### Cobalt-doped crystals: calculated change in volume per atom and distance to the site's neighbours

We calculate the change in volume per atom and distance to the site's neighbours of 18 cobalt-doped crystals with PET-OMat-S in UPET, and the table below gives the results.

```
crystal    crystal structure                                                               defect  change in volume (%)  mean distance to neighbours (Å)
SiSn                    P3m1                                           Co-doped, cell of 24 atoms                  −1.9                           2.3930
Pd2Si                  P-62m                                           Co-doped, cell of 27 atoms                  −1.3                           2.3101
NaCrS2                  R-3m                                           Co-doped, cell of 28 atoms                  −1.3                           2.3238
Si4Sn                    R3m                                           Co-doped, cell of 40 atoms                  −1.2                           2.2430
Pd2Pt                  P-3m1                                           Co-doped, cell of 24 atoms                  −0.9                           2.7501
Si3Ge                   Cmcm                                           Co-doped, cell of 32 atoms                  −0.9                           2.2518
Ir                       fcc                                           Co-doped, cell of 27 atoms                  −0.9                           2.7136
NbRu3                 P4/mmm  Co-doped, −1.6% biaxial strain in the (001) plane, cell of 32 atoms                  −0.4                           2.7027
ZrFe2            cubic Laves                                           Co-doped, cell of 24 atoms                  −0.3                           2.4910
Ti3NiO6                   R3                                           Co-doped, cell of 40 atoms                  −0.3                           2.1170
ZnTe             zinc blende                                           Co-doped, cell of 54 atoms                  −0.3                           2.6096
Ni4Si3Ge                  Pm                                           Co-doped, cell of 32 atoms                  −0.2                           2.4968
Zr2Fe                 I4/mcm                                           Co-doped, cell of 24 atoms                  −0.1                           2.7516
TiNiSi          half-Heusler                                           Co-doped, cell of 24 atoms                   0.0                           2.3891
GaN              zinc blende                                           Co-doped, cell of 32 atoms                   0.1                           1.9755
ScAl2GaO6                 R3                                           Co-doped, cell of 40 atoms                   0.1                           1.9648
Al2InN3                   Cm                                           Co-doped, cell of 36 atoms                   0.6                           2.0007
Ni5Te8                 P-3m1                                           Co-doped, cell of 26 atoms                   0.6                           2.6104
```

For these crystals, the change in volume per atom tells us little about the distance to the site's neighbours: the two show no clear relation. The 6 crystals that contain silicon have a mean change in volume per atom of −0.9 %, the others one of −0.3 %.